# Minimum direct gaps for crystals of two elements

We calculated the minimum direct gaps of 14 crystals of two elements at the LDA level with ABINIT 10.8.3. The values are listed in the table below. All calculations used structures that had been relaxed beforehand with r2SCAN. The mean atomic mass listed in the table is not a calculated quantity but follows directly from the chemical formula.

| crystal | structure | mean atomic mass (u) | minimum direct gap (eV) |
|---|---|---|---|
| SiO2 | Pccn | 20.03 | 5.52 |
| YSb | zinc blende | 105.33 | 1.38 |
| InF3 | Fm-3m | 42.95 | 1.41 |
| Ta2O5 | C2/m | 63.13 | 3.24 |
| ZrO2 | I4_1/amd | 41.07 | 4.05 |
| SiSn | zinc blende | 73.40 | 0.41 |
| HgF2 | fluorite | 79.53 | 0.69 |
| BeS | zinc blende | 20.54 | 5.45 |
| BaO | P6_3/mmc | 76.66 | 2.05 |
| ScN | P6_3/mmc | 29.48 | 1.06 |
| YN | P6_3/mmc | 51.46 | 0.88 |
| SiO2 | P3_121 | 20.03 | 6.04 |
| ZrO2 | P4_2/mnm | 41.07 | 3.52 |
| RbN3 | P4/mmm | 31.87 | 3.60 |

The values of minimum direct gap span the interval between 0.41 eV, for SiSn, and 6.04 eV, for SiO2 (P3_121). On the whole, the minimum direct gap tends to be smaller where the mean atomic mass is higher. Ta2O5 and ScN depart from this trend: Ta2O5 has the higher mean atomic mass (63.13 u against 29.48 u), yet its minimum direct gap is larger (3.24 eV against 1.06 eV). A comparison of YSb with SiSn gives a further counter-example. Despite its higher mean atomic mass (105.33 u, against 73.40 u for SiSn), YSb shows a minimum direct gap of 1.38 eV, which is larger than the value of 0.41 eV obtained for SiSn. A mean minimum direct gap of 4.07 eV is found for the 6 crystals that contain oxygen, and a mean of 1.86 eV for all others.